Results for crystals with the rock-salt structure: degree of spin polarisation near the Fermi level, mean nearest-neighbour distance and maximum zone-centre phonon frequency without LO shift

The following table holds calculated degree of spin polarisation near the Fermi level, mean nearest-neighbour distance and maximum zone-centre phonon frequency without LO shift for 8 crystals with the rock-salt structure. The calculations used PBEsol and were run in VASP 6.6.1.

| crystal | degree of spin polarisation (%) | mean nearest-neighbour distance (Å) | max. phonon at Γ, no LO shift (cm⁻¹) |
|---|---|---|---|
| DyAs | 97.83 | 2.86 | 168 |
| PrN | 93.29 | 2.49 | 264 |
| TmN | 92.53 | 2.38 | 272 |
| CoH | 55.64 | 1.82 | 758 |
| GdN | 72.49 | 2.46 | 157 |
| TmP | 89.21 | 2.77 | 249 |
| SmS | 95.68 | 2.84 | 239 |
| PrAs | 97.26 | 2.96 | 163 |

In most cases, where the degree of spin polarisation near the Fermi level is higher, the mean nearest-neighbour distance is larger too. Compare DyAs and PrAs: the first has the higher degree of spin polarisation near the Fermi level, 97.83 % against 97.26 %, but its mean nearest-neighbour distance is smaller, 2.86 Å against 2.96 Å. Of the crystals in the table, PrAs has the largest mean nearest-neighbour distance, 2.96 Å, and CoH the smallest mean nearest-neighbour distance, 1.82 Å.